# Crystals that contain hafnium and their calculated band gap on the k-point mesh and net spin moment per atom

For 11 crystals that contain hafnium we calculated the band gap on the k-point mesh and net spin moment per atom with r2SCAN in VASP, and the table collects the results. Before any of this, the structures had already been relaxed with PBE+U. A gap below 0.1 eV counts as zero.

| crystal | gap on the k-point mesh (eV) | net moment per atom (μB) |
|---|---|---|
| NaHf2MnF11 (C2/m) | 4.36 | 0.333 |
| LiHf2NiF11 (C2/m) | 3.46 | 0.133 |
| HfNiAgF7 (Cmcm) | 2.86 | 0.200 |
| HfMn3B2O8 (Pmc2_1) | 2.38 | 0.357 |
| Hf2V2Pb4O13 (Imm2) | 1.88 | 0.000 |
| HfVF7 (P2_1) | 1.74 | 0.222 |
| Rb2HfFe3F12 (C2/m) | 1.20 | 0.222 |
| HfV4Pb5O15 (Pmm2) | 0.80 | 0.000 |
| La3HfMn5O14 (P321) | 0.00 | 0.870 |
| SrHfNi2O6 (R-3c) | 0.00 | 0.200 |
| Hf2MnAg2F14 (C2/m) | 0.00 | 0.241 |

A quick split helps here: the 4 crystals that contain manganese come to 0.450 μB in mean net spin moment per atom, the others to 0.140 μB. If you look for a relation between the band gap on the k-point mesh and the net spin moment per atom here, you won't find a clear one.